Calculated density and mean nearest-neighbour distance for crystals of space group P6_3/mmc

The density and mean nearest-neighbour distance tabulated here were calculated for 10 crystals of space group P6_3/mmc. The calculations used LDA and were run in CP2K. Of the quantities tabulated, only the mean atomic mass is obtained from the formula rather than calculated.

```json
[
  {"crystal": "SnTe", "density (g/cm³)": 5.4, "mean nearest-neighbour distance (Å)": 3.0518, "mean atomic mass (u)": 123},
  {"crystal": "In", "density (g/cm³)": 7.7, "mean nearest-neighbour distance (Å)": 3.2702, "mean atomic mass (u)": 115},
  {"crystal": "Ni2SbTe2", "density (g/cm³)": 8.2, "mean nearest-neighbour distance (Å)": 2.5545, "mean atomic mass (u)": 99},
  {"crystal": "Cu2Sn3", "density (g/cm³)": 8.1, "mean nearest-neighbour distance (Å)": 2.6096, "mean atomic mass (u)": 97},
  {"crystal": "InTlS2", "density (g/cm³)": 7.0, "mean nearest-neighbour distance (Å)": 2.7444, "mean atomic mass (u)": 96},
  {"crystal": "CsMgBr3", "density (g/cm³)": 4.4, "mean nearest-neighbour distance (Å)": 2.8654, "mean atomic mass (u)": 79},
  {"crystal": "GaCuSe2", "density (g/cm³)": 5.5, "mean nearest-neighbour distance (Å)": 2.3155, "mean atomic mass (u)": 73},
  {"crystal": "CuSe", "density (g/cm³)": 6.2, "mean nearest-neighbour distance (Å)": 2.3352, "mean atomic mass (u)": 71},
  {"crystal": "LaAgO2", "density (g/cm³)": 6.2, "mean nearest-neighbour distance (Å)": 2.1062, "mean atomic mass (u)": 70},
  {"crystal": "Ti2AlC", "density (g/cm³)": 4.2, "mean nearest-neighbour distance (Å)": 2.2643, "mean atomic mass (u)": 34}
]
```

As a rule, though not without exceptions, the crystals with a larger mean nearest-neighbour distance are also those with a higher mean atomic mass. One departure from the trend involves CsMgBr3 and Ni2SbTe2. The mean nearest-neighbour distance is 2.8654 Å for CsMgBr3 and 2.5545 Å for Ni2SbTe2, whereas the mean atomic mass is 79 u and 99 u respectively, so the mean atomic mass of CsMgBr3 is lower despite its larger mean nearest-neighbour distance. At 3.2702 Å, the mean nearest-neighbour distance of In exceeds that of every other entry, and at 2.1062 Å, the mean nearest-neighbour distance of LaAgO2 is below all the rest.